We calculated the volume per atom, density and density of states near the Fermi level for 18 crystals of space group P4/mmm with WC in Quantum ESPRESSO, and the results are listed below.

| crystal | volume per atom (Å³) | density (g/cm³) | DOS within 0.2 eV of the Fermi level (states/eV per atom) |
|---|---|---|---|
| Pt3Ir | 14.9 | 21.67 | 1.6 |
| AlInPt6 | 15.3 | 17.77 | 0.7 |
| CuPt | 13.3 | 16.14 | 0.9 |
| AlInAu6 | 17.3 | 15.87 | 0.3 |
| NiAu | 13.8 | 15.42 | 1.3 |
| NbRh | 15.4 | 10.54 | 0.8 |
| NbRu | 15.6 | 10.35 | 1.2 |
| NbAg | 16.9 | 9.84 | 1.0 |
| ZrHfRu4Si4 | 15.3 | 8.52 | 0.4 |
| ZrNbPb2O6 | 13.8 | 8.38 | 0.3 |
| Nb4CN3 | 10.7 | 8.26 | 0.4 |
| WMoSi4 | 13.5 | 8.06 | 0.1 |
| TiRuSi2 | 13.4 | 6.37 | 0.6 |
| GaAlAs2 | 18.5 | 5.52 | 0.5 |
| Ti4CN3 | 9.5 | 5.37 | 0.4 |
| TiMoSi4 | 13.7 | 5.18 | 0.3 |
| Al2SbAs | 20.9 | 4.99 | 0.5 |
| Al3Cu | 14.7 | 4.08 | 0.3 |

The volume per atom does not follow the density of states near the Fermi level in any clear way for these crystals. We can split the table into two groups: 5 crystals that contain aluminium, with a mean volume per atom of 17.3 Å³, and the rest, with a mean of 13.8 Å³. Of all the crystals in the table, Al2SbAs has the largest volume per atom, 20.9 Å³, and Ti4CN3 has the smallest, 9.5 Å³.